## Crystals of space group Cm that contain nitrogen: band gaps

Calculated values (SCAN, VASP) of the band gaps are tabulated for 14 crystals of space group Cm that contain nitrogen. Geometries: relaxed earlier with PBE. Values of mean atomic mass follow directly from the chemical formula. Calculations like these leave open whether all of the crystals can be made, and some of them exist only on paper.

| crystal | mean atomic mass (u) | band gap (eV) |
|---|---|---|
| YAl2In3N6 | 47.6 | 1.150 |
| AlIn2BN4 | 40.4 | 0.901 |
| Ta2NbCN2 | 82.5 | 0.000 |
| TiTa2CN2 | 75.0 | 0.000 |
| Y2Sc3AlN6 | 35.3 | 0.699 |
| TaNb5N6 | 60.8 | 0.000 |
| Sc4Al2InN7 | 31.9 | 1.353 |
| TaWCN | 97.7 | 0.000 |
| AlIn5AsPN4 | 63.6 | 0.000 |
| Al2In4P3N3 | 54.0 | 0.000 |
| YAl3P2N2 | 32.5 | 1.085 |
| Al5In3N8 | 37.0 | 2.066 |
| SiGeN2O | 28.9 | 3.869 |
| Y2Sc3GaN6 | 38.9 | 0.865 |

A higher mean atomic mass tends to go with a smaller band gap, though not in every case. An exception is YAl2In3N6: its mean atomic mass is higher than that of Y2Sc3AlN6 (47.6 u against 35.3 u), yet its band gap is larger (1.150 eV against 0.699 eV). The tendency is also not followed by Al5In3N8 when compared with YAl3P2N2. Although a higher mean atomic mass is recorded for Al5In3N8 (37.0 u, against 32.5 u for YAl3P2N2), its band gap of 2.066 eV is larger than that of YAl3P2N2, which is 1.085 eV.